For 11 films that contain sulfur, the table gives electron affinity and band gap. The values come from HISS calculations that I run in the unnamed plane-wave code. Before these calculations, HSE06 serves to relax the crystal structures.

| crystal | crystal structure | film | electron affinity (eV) | band gap (eV) |
|---|---|---|---|---|
| Cu2SiS3(110) | Cmc2_1 | 5.4 Å | 4.0 | 2.5 |
| GaAg2BS4(100) | I-4 | 5.5 Å | 3.2 | 3.0 |
| Bi2SO2(001) | Pnnm | 5.7 Å | 4.5 | 1.3 |
| Ag2GeTeS2(100) | Imm2 | 4.1 Å | 3.5 | 2.7 |
| CdHg2Se2S(100) | Cmc2_1 | 19.2 Å | 4.9 | 1.5 |
| Ga2In2Te5S(010) | Cm | 4.2 Å | 4.1 | 2.3 |
| Cd2SeS(110) | I-42d | 4.2 Å | 3.5 | 3.3 |
| Sc2TeS2(010) | Immm | 10.1 Å | 3.7 | 2.5 |
| SrS3(010) | Aea2 | 4.0 Å | 2.5 | 3.1 |
| InAg2BS4(100) | I-4 | 11.1 Å | 3.3 | 2.7 |
| Cd3Hg2SeS4(100) | I-4m2 | 6.3 Å | 4.0 | 2.2 |

Bi2SO2(001) has the smallest band gap, 1.3 eV, and Cd2SeS(110) the largest, 3.3 eV. Crystals with a larger electron affinity mostly have a smaller band gap, though not without exception. Compare Cd2SeS(110) with GaAg2BS4(100). The electron affinity is 3.5 eV for Cd2SeS(110) and 3.2 eV for GaAg2BS4(100). The band gap is 3.3 eV and 3.0 eV. So Cd2SeS(110) has the larger electron affinity and yet the larger band gap.